# Effective electron mass and density calculated for crystals that contain oxygen

For 9 crystals that contain oxygen, the effective electron mass and density were calculated with AM05, using Quantum ESPRESSO 7.5. The results are given in the table below. The mean atomic mass column follows from the chemical formula and does not depend on the calculations.

```
crystal                    mean atomic mass (u)  electron mass (mₑ)  density (g/cm³)
TiCO4 (F-43m)                              20.6                2.51              2.1
CaSiO3 (cubic perovskite)                  23.2                0.38              4.2
YAlO3 (R32)                                32.8                0.48              4.8
LiCoO2 (R-3m)                              24.5                1.53              5.1
KLaZr2O6 (Fm-3m)                           45.6                2.43              5.4
YInO3 (R32)                                50.3                0.33              6.1
InCuO2 (P6_3/mmc)                          52.6                0.50              6.4
Zr3HfO8 (P-42m)                            48.3                0.79              7.2
KLaHf2O6 (Fm-3m)                           63.1                3.23              7.6
```

In this table, the density and the effective electron mass show no clear relation to each other. The effective electron mass ranges from 0.33 mₑ for YInO3 to 3.23 mₑ for KLaHf2O6.